The table lists the band gaps of 9 crystals of space group R-3, calculated with MS2 in VASP 6.6.1. The structures were relaxed beforehand with PBE. Unlike the other columns, the mean atomic mass comes from the formula alone.

| crystal | band gap (eV) | mean atomic mass (u) |
|---|---|---|
| Sr2LaFeO6 | 0.937 | 46.60 |
| ZnGeO3 | 2.239 | 37.20 |
| Li2TaNbO6 | 2.937 | 38.37 |
| C | 4.106 | 12.01 |
| RbAgC2N2 | 3.436 | 40.90 |
| La2TiRuO6 | 1.368 | 52.28 |
| ZnSnO3 | 1.512 | 46.42 |
| La2AlGaO6 | 4.659 | 47.05 |
| RbAuC2N2 | 3.429 | 55.75 |

Across this table, band gap and mean atomic mass are not clearly related. The band gap ranges from 0.937 eV for Sr2LaFeO6 to 4.659 eV for La2AlGaO6.

The mean band gap is 3.657 eV among the 3 crystals that contain carbon and 2.275 eV among the rest. The mean atomic mass hardly differs between Sr2LaFeO6 (46.60 u) and La2AlGaO6 (47.05 u), while the band gap does (0.937 eV against 4.659 eV).